**Crystals of space group I4/mmm: calculated Poisson's ratio, transverse speed of sound, density and longitudinal speed of sound**

Calculations with PBEsol in the unnamed code provided the Poisson's ratio, transverse speed of sound, density and longitudinal speed of sound of the 8 crystals of space group I4/mmm listed here.

```
crystal	Poisson's ratio	transverse speed of sound (km/s)	density (g/cm³)	longitudinal speed of sound (km/s)
La2Sb	0.270	2.097	7.1	3.736
CoGe2	0.394	1.940	8.2	4.639
Co2Ni5Pt	0.291	3.173	11.3	5.843
NbAl3	0.176	4.893	4.6	7.803
MnCo5Pt2	0.277	2.949	12.9	5.308
Cu2PbS2	0.356	1.868	7.7	3.946
ZrCo2Si2	0.252	4.213	6.7	7.320
NiAgRh2	0.340	2.578	11.4	5.238
```

Crystals with a higher Poisson's ratio mostly have a lower transverse speed of sound. Co2Ni5Pt does not follow this tendency: its Poisson's ratio is higher than that of La2Sb (0.291 compared with 0.270), yet its transverse speed of sound is higher (3.173 km/s compared with 2.097 km/s). The highest Poisson's ratio belongs to CoGe2 (0.394). The lowest belongs to NbAl3 (0.176).